# Crystals that contain zinc: band gaps

This table gives band gaps for 9 crystals that contain zinc. None of these values are measured. They come from PBEsol calculations carried out in FLEUR. The crystal structures had been relaxed with PBE+D3(BJ) before these calculations. The mean atomic mass in the table is not a result of the calculations. It follows directly from the formula.

| crystal | structure | band gap (eV) | mean atomic mass (u) |
|---|---|---|---|
| Zn2NCl | P3m1 | 0.00 | 45.1 |
| ZnO | P4_2/mnm | 0.70 | 40.7 |
| ZnSnO2 | P4mm | 1.42 | 54.0 |
| ZnSe2 | Pa-3 | 0.68 | 74.4 |
| ZnSe2 | P6_3/mmc | 0.00 | 74.4 |
| ZnSnO2 | P4/nmm | 1.25 | 54.0 |
| ZnSiN2 | R3m | 0.72 | 30.4 |
| ZnSnO2 | I4mm | 1.12 | 54.0 |
| Sc2Zn2S5 | P-3m1 | 1.11 | 42.3 |

If we separate out the 3 crystals that contain tin, their mean band gap comes to 1.26 eV, against 0.54 eV for the rest. The band gap and the mean atomic mass do not appear to be related in any clear way for these crystals.